Point defects in crystals that contain antimony: maximum shift of a host atom and defect formation energy

For 9 point defects in crystals that contain antimony, we calculated the maximum shift of a host atom and defect formation energy with PET-OMAD-S, using UPET. The results are collected in the table that follows.

| crystal | crystal structure | defect | max. shift of a host atom (Å) | defect formation energy (eV) |
|---|---|---|---|---|
| Na6BiSb | P-6m2 | Na interstitial, cell of 25 atoms | 1.4 | 0.114 |
| Rb2SbBr6 | Fm-3m | Br interstitial, cell of 37 atoms | 1.2 | 0.473 |
| Ga6Sb3As2P | Cm | Ga vacancy (site 2 of 6), cell of 23 atoms | 0.3 | 1.876 |
| Cu2Sb | P4/nmm | N interstitial, cell of 25 atoms | 0.3 | 2.300 |
| Zn2BiSbO6 | R-3 | Zn-on-Sb antisite, cell of 40 atoms | 0.2 | 4.050 |
| GaSb | wurtzite | Ga-on-Sb antisite, cell of 36 atoms | 0.2 | 1.433 |
| Mg3Sb2 | P-3m1 | Mg interstitial, −1.5% biaxial strain in the (0001) plane, cell of 46 atoms | 0.2 | 0.405 |
| Bi5SbTe9 | – | Bi-on-Te antisite (site 7 of 9), sheet, cell of 30 atoms | 0.1 | 0.773 |
| La2SbTe3 | P4/nmm | Sb-on-Te antisite (site 2 of 3), cell of 24 atoms | 0.1 | 1.023 |

The highest defect formation energy belongs to the Zn-on-Sb antisite in Zn2BiSbO6 (4.050 eV), while the Na interstitial in Na6BiSb has the lowest (0.114 eV). The maximum shift of a host atom does not appear to follow the defect formation energy in any clear way for this set of crystals.

All defects are treated as neutral, with energies given for atoms exchanged with the pure elements.